The formation energy, c-axis product of resistivity and mean free path and density of states near the Fermi level given here for 9 crystals of space group I4/mmm are calculated values (PBE, VASP).

```
crystal,formation energy (eV/atom),c-axis product of resistivity and mean free path (×10⁻¹⁶ Ω m²),DOS within 0.2 eV of the Fermi level (states/eV per atom)
Fe2PdPt,-0.15,11.0,0.67
AlNi2Se2,-0.06,11.2,1.02
PtRu4,0.04,11.6,0.97
ScCu2,-0.26,15.0,0.40
TiGa3,-0.37,15.7,0.38
ScAg2,-0.31,16.1,0.42
ScAu2,-0.83,16.2,0.37
MoGe2,-0.14,22.1,0.25
BaRu2Bi2,-0.07,30.9,0.40
```

For most pairs of crystals in the table, the one with the higher density of states near the Fermi level has the smaller c-axis product of resistivity and mean free path. Although the density of states near the Fermi level of BaRu2Bi2 (0.40 states/eV per atom) is higher than that of ScAu2 (0.37 states/eV per atom), the c-axis product of resistivity and mean free path of BaRu2Bi2 (30.9 ×10⁻¹⁶ Ω m²) is larger than that of ScAu2 (16.2 ×10⁻¹⁶ Ω m²). For ScCu2 15.0 ×10⁻¹⁶ Ω m², ScAg2 16.1 ×10⁻¹⁶ Ω m², ScAu2 16.2 ×10⁻¹⁶ Ω m², the c-axis product of resistivity and mean free path grows with each step down the group of the exchanged element.